# Work function, band gap, surface energy and mean nearest-neighbour distance in a set of films with (11-20) faces

The table below lists work function, band gap, surface energy and mean nearest-neighbour distance for 12 films with (11-20) faces, all calculated with PBE in VASP.

| crystal | crystal structure | film | work function (eV) | band gap (eV) | surface energy (J/m²) | mean nearest-neighbour distance (Å) |
|---|---|---|---|---|---|---|
| TaVN2(11-20) | P-6m2 | 5.7 Å | 4.2 | 0.00 | 2.85 | 2.0082 |
| Hf(11-20) | hcp | 9.6 Å | 3.2 | 0.00 | 1.84 | 3.0266 |
| Hf4C3N(11-20) | R-3m | 8.2 Å | 3.5 | 0.00 | 3.43 | 2.2115 |
| ZrTiC2(11-20) | R-3m | 8.0 Å | 3.7 | 0.00 | 3.22 | 2.1571 |
| Al3NiCu(11-20) | P3m1 | 6.2 Å | 4.6 | 0.00 | 1.36 | 2.4356 |
| CuRh(11-20) | WC type | 4.0 Å | 4.4 | 0.00 | 1.85 | 2.4840 |
| InBBiAs(11-20) | R3m | 6.2 Å | 4.6 | 0.00 | 0.40 | 2.2829 |
| MgB2(11-20) | P6/mmm | 6.2 Å | 4.3 | 0.00 | 2.34 | 1.8977 |
| FeNi2Pt(11-20) | P-6m2 | 6.6 Å | 4.6 | 0.00 | 1.96 | 2.4672 |
| TaC(11-20) | P6_3mc | 5.1 Å | 4.1 | 0.00 | 2.02 | 2.0338 |
| GeSn(11-20) | NiAs type | 6.2 Å | 4.4 | 0.00 | 0.47 | 2.8241 |
| Sn2TeSe(11-20) | R-3m | 6.6 Å | 4.3 | 0.00 | 0.41 | 2.9760 |

The highest surface energy in the table belongs to Hf4C3N(11-20) at 3.43 J/m², and the lowest to InBBiAs(11-20) at 0.40 J/m². Mostly, the crystals with a higher surface energy show a smaller mean nearest-neighbour distance. An exception shows up with Hf(11-20), whose surface energy of 1.84 J/m² is higher than that of InBBiAs(11-20) (0.40 J/m²). Its mean nearest-neighbour distance, 3.0266 Å, is nonetheless larger than the 2.2829 Å of InBBiAs(11-20). One more exception concerns Hf4C3N(11-20) and MgB2(11-20). The surface energy is 3.43 J/m² for Hf4C3N(11-20) and 2.34 J/m² for MgB2(11-20), so the surface energy of Hf4C3N(11-20) is higher. Even so, Hf4C3N(11-20) ends up with a mean nearest-neighbour distance of 2.2115 Å, which is larger than the 1.8977 Å of MgB2(11-20). Splitting the table, the 3 crystals that contain carbon average 2.89 J/m² in surface energy, and the others 1.50 J/m².